**Comparison of germanium vacancies by calculated defect formation energy and density of states near the Fermi level**

Listed below are the defect formation energy and density of states near the Fermi level of 10 germanium vacancies, as calculated with PBEsol in GPAW.

| crystal | crystal structure | defect | defect formation energy (eV) | DOS within 0.4 eV of the Fermi level (states/eV per atom) |
|---|---|---|---|---|
| GeSn | wurtzite | Ge vacancy, cell of 35 atoms | 1.341 | 0.20 |
| Ge7Sn3 | R3m | Ge vacancy (site 2 of 7), cell of 29 atoms | 2.075 | 0.25 |
| Si3Ge5Sn2 | R3m | Ge vacancy (site 5 of 5), cell of 29 atoms | 1.169 | 0.24 |
| Si7Ge | R3 | Ge vacancy, cell of 31 atoms | 2.665 | 0.19 |
| Sr2LiGe3 | Pnnm | Ge vacancy (4-fold site), cell of 47 atoms | 1.681 | 0.29 |
| Ta6GeSn | Pm-3 | Ge vacancy, cell of 31 atoms | 4.906 | 0.99 |
| Sr2Cu2SiGe | Pmm2 | Ge vacancy, cell of 23 atoms | 1.663 | 0.49 |
| Ge | Ia-3 | Ge vacancy, cell of 31 atoms | 1.044 | 0.24 |
| Ge5Sn | P3m1 | Ge vacancy (site 3 of 5), cell of 23 atoms | 2.234 | 0.25 |
| Si4Ge5Sn | R3m | Ge vacancy (site 2 of 5), cell of 29 atoms | 2.441 | 0.21 |

The density of states near the Fermi level and the defect formation energy do not appear to be related in any systematic way here. Values of the defect formation energy range from 1.044 eV for the Ge vacancy in Ge to 4.906 eV for the Ge vacancy in Ta6GeSn.